This data set lists the change in volume per atom and distance to the site's neighbours of 16 point defects in crystals that contain antimony, all calculated with PBEsol in VASP.

```
crystal      crystal structure                                            defect  change in volume (%)  mean distance to neighbours (Å)
AlInSbN                    R3m                        Ge-doped, cell of 28 atoms                 −2.29                             2.50
Al7Sb3As2P2                R3m                        Ge-doped, cell of 42 atoms                  0.01                             2.46
TaRuSb            half-Heusler                        Mn-doped, cell of 24 atoms                 −1.04                             2.58
Al6Sb3As2P                P31m                        Zn-doped, cell of 36 atoms                 −0.68                             2.53
SrZrPd2Sb2                 R3m                                          7.14% Au                  0.73                             2.86
In2Au2BiSb               P-4m2                                          12.5% Sn                  0.33                             2.85
YSb                  rock salt                                          6.25% Sn                  0.05                             3.06
Al3Sb2As                  P3m1                                            25% Si                 −4.37                             2.49
Ti4AlSbC2                P-6m2                        Sn-doped, cell of 32 atoms                  0.69                             3.01
InFe2Sb                  P-6m2                                           16.7% P                 −1.80                             2.59
In8Sb3As2P3                 Pm                                          6.25% Pb                  1.24                             2.82
MgZrSb2                   R-3m                         S-doped, cell of 28 atoms                 −2.27                             2.73
InSb                     I-4m2   6.25% Sn, +1% biaxial strain in the (001) plane                  0.61                             2.88
AlIn3Sb2As2                 C2                                          12.5% Si                 −1.57                             2.55
InAlSb2                    R3m  14.3% Cd, −1% biaxial strain in the (0001) plane                  0.49                             2.77
Ga2InSb3                  P3m1                        Si-doped, cell of 24 atoms                 −1.27                             2.62
```

The largest distance to the site's neighbours in the table belongs to YSb with 6.25% Sn, at 3.06 Å. The smallest belongs to Ge-doped Al7Sb3As2P2, at 2.46 Å. There is a tendency, with some exceptions, for the distance to the site's neighbours to be larger in crystals where the change in volume per atom is larger.

Ge-doped Al7Sb3As2P2 and S-doped MgZrSb2 go against this tendency. The change in volume per atom of Ge-doped Al7Sb3As2P2 (0.01 %) is larger than that of S-doped MgZrSb2 (−2.27 %), yet its distance to the site's neighbours (2.46 Å) is smaller than the distance to the site's neighbours of S-doped MgZrSb2 (2.73 Å). In8Sb3As2P3 with 6.25% Pb and YSb with 6.25% Sn also go against the tendency. Of the two, In8Sb3As2P3 with 6.25% Pb has the larger change in volume per atom (1.24 % versus 0.05 %), and still its distance to the site's neighbours is smaller, with 2.82 Å for In8Sb3As2P3 with 6.25% Pb against 3.06 Å for YSb with 6.25% Sn. For the 5 crystals in the table that contain arsenic, the distance to the site's neighbours averages 2.57 Å, while the remaining crystals average 2.77 Å.